Here the distance to the site's neighbours, maximum atomic spin moment, change in volume per atom and gap between filled and empty levels of 17 vanadium-doped crystals are shown. Each value was calculated in the unnamed code, with r2SCAN+D3(BJ) as the method.

```
crystal,crystal structure,defect,mean distance to neighbours (Å),max. spin moment of an atom (μB),change in volume (%),gap between filled and empty levels (eV)
CaTiO3,Pnma,"V-doped, cell of 40 atoms",1.9283,0.8,-0.386,0.52
Ge3N4,P31c,"V-doped, cell of 28 atoms",1.8543,0.8,0.801,0.44
HfTiO4,I-4m2,"V-doped, cell of 30 atoms",1.9483,0.8,-0.490,0.00
Ba2ZrO4,I4/mmm,"V-doped, cell of 35 atoms",1.9695,0.8,-2.335,1.09
SiO2,rutile,"V-doped, cell of 48 atoms",1.8769,0.9,1.547,1.34
GeO2,rutile,"V-doped, cell of 24 atoms",1.9101,0.9,0.682,1.23
GeS2,P4_2/nmc,"V-doped, cell of 24 atoms",2.1959,1.0,0.242,0.82
ZrSiO4,I4_1/amd,"V-doped, cell of 48 atoms",2.1099,1.0,-1.550,1.41
TiS2,CdI2 type,"V-doped, cell of 27 atoms",2.3797,1.0,-0.935,0.00
HfSnS4,P-3m1,"V-doped, cell of 24 atoms",2.4262,1.1,-2.702,0.00
ZrSnSe2S2,P3m1,"V-doped, cell of 24 atoms",2.4950,1.1,-2.058,0.00
SiSe2,Ibam,"V-doped, cell of 36 atoms",2.3385,1.1,-0.179,0.99
ZrSnS4,P-3m1,"V-doped, cell of 24 atoms",2.4320,1.1,-2.647,0.00
ZrHf3Se3S5,Cm,"V-doped, cell of 24 atoms",2.4875,1.3,-2.164,0.00
AlP,zinc blende,"V-doped, cell of 54 atoms",2.3767,1.8,0.146,1.14
CdTe,P3_121,"V-doped, cell of 24 atoms",2.8785,2.7,-3.653,0.89
InSe,R3m,"V-doped, cell of 28 atoms",2.8313,3.2,-4.168,0.33
```

The distance to the site's neighbours ranges from 1.8543 Å for V-doped Ge3N4 to 2.8785 Å for V-doped CdTe. A larger maximum atomic spin moment mostly goes with a larger distance to the site's neighbours in this table, but not in every case. Not all crystals follow the trend, as V-doped AlP and V-doped ZrSnSe2S2 show. The maximum atomic spin moment is larger for V-doped AlP (1.8 μB versus 1.1 μB), but the distance to the site's neighbours of V-doped AlP, 2.3767 Å, is smaller than that of V-doped ZrSnSe2S2, 2.4950 Å. For the 6 crystals that contain oxygen, the distance to the site's neighbours averages 1.9572 Å. The remaining crystals average 2.4269 Å.